## Crystals of three elements, computed minimum direct gaps

For 15 crystals of three elements, minimum direct gaps were computed. The method was PW91, and the program was Quantum ESPRESSO. The table shows the results. Before these calculations, the structures had been relaxed with PBE. The column for mean atomic mass is not a result of the calculations. It is taken from the formula.

| crystal | mean atomic mass (u) | minimum direct gap (eV) |
|---|---|---|
| GaCuS2 (R3m) | 49.3 | 0.24 |
| ZnHgS2 (P3m1) | 82.5 | 0.30 |
| GaCuS2 (I-42d) | 49.3 | 0.63 |
| BaB2C6 (Amm2) | 25.7 | 0.66 |
| Zn6Te5S (Cm) | 88.5 | 0.72 |
| ScAlN2 (P4/mmm) | 25.0 | 0.78 |
| InAgO2 (R-3m) | 63.7 | 0.90 |
| CdZnS2 (P3m1) | 60.5 | 1.27 |
| MgZn3O4 (Amm2) | 35.6 | 1.30 |
| K6CdTe4 (P6_3mc) | 77.9 | 1.67 |
| La4S3N2 (Pnnm) | 75.5 | 1.72 |
| Sc2AlN3 (P-3m1) | 26.5 | 1.88 |
| YScO3 (R-3c) | 36.4 | 3.42 |
| Zr2HfO6 (C2) | 50.8 | 4.70 |
| BaGeF6 (R-3m) | 40.5 | 5.56 |

The minimum direct gap is largest for BaGeF6 (5.56 eV) and smallest for GaCuS2 (R3m) (0.24 eV). The minimum direct gap varies without clear relation to the mean atomic mass. The mean minimum direct gap is 0.81 eV for the 6 crystals that contain sulfur. It is 2.32 eV for the rest.